For 13 crystals of space group Cmmm, the table gives the density and mean nearest-neighbour distance that PET-MAD-S 1.6 calculations in UPET 0.3.1 yield. The mean atomic mass in the table follows from the formula rather than from the calculations.

| crystal | density (g/cm³) | mean nearest-neighbour distance (Å) | mean atomic mass (u) |
|---|---|---|---|
| AgAsF4 | 4.5 | 2.10 | 43.13 |
| VInS2O2 | 4.8 | 2.06 | 43.65 |
| ZrTiO4 | 4.8 | 1.99 | 33.85 |
| PbBrCl | 4.9 | 2.94 | 107.52 |
| Si3SnO8 | 5.2 | 1.80 | 27.58 |
| CaHgF4 | 5.4 | 2.26 | 52.78 |
| NbAsSe4 | 5.4 | 2.58 | 80.62 |
| Ti2NbCo9 | 8.8 | 2.50 | 59.92 |
| HfTiN | 9.6 | 2.13 | 80.12 |
| Hf3NbO8 | 9.8 | 2.16 | 63.03 |
| TaWO4 | 10.4 | 1.99 | 71.46 |
| ZrHf3N4 | 12.0 | 2.26 | 85.34 |
| Hf3NbN4 | 12.4 | 2.24 | 85.55 |

In most cases, a crystal with a larger mean nearest-neighbour distance also shows a higher mean atomic mass. The tendency does not hold for CaHgF4 and HfTiN. Although CaHgF4 has a larger mean nearest-neighbour distance (2.26 Å against 2.13 Å), its mean atomic mass is lower than that of HfTiN (52.78 u against 80.12 u).